**Sheets that contain selenium: ionisation energy, band gap and electron affinity**

The table below lists the ionisation energy, band gap and electron affinity of 6 sheets that contain selenium, all of which were calculated with RPBE in GPAW 26.7.0. The crystal structures used here had already been relaxed with PBE+D3(BJ) before these calculations were carried out.

| crystal | form | ionisation energy (eV) | band gap (eV) | electron affinity (eV) |
|---|---|---|---|---|
| MoTeSe | 4 layers | 4.7 | 0.4 | 4.33 |
| Bi2Se3 | 2 layers | 5.5 | 0.5 | 4.93 |
| HfSeS | 2 layers | 5.6 | 0.7 | 4.92 |
| SnSe2 | 3 layers | 5.8 | 0.7 | 5.11 |
| WSeS | 4 layers | 5.1 | 0.9 | 4.23 |
| WSe2 | single layer | 5.0 | 1.7 | 3.31 |

At 5.8 eV, the ionisation energy of SnSe2 is the highest in the table, whereas MoTeSe has the lowest ionisation energy, with 4.7 eV. The ionisation energy and the electron affinity appear to be linked, since a higher ionisation energy generally comes with a larger electron affinity in this set. When HfSeS and Bi2Se3 are compared, the tendency is reversed: HfSeS has the higher ionisation energy, 5.6 eV against 5.5 eV, yet its electron affinity is smaller, 4.92 eV against 4.93 eV.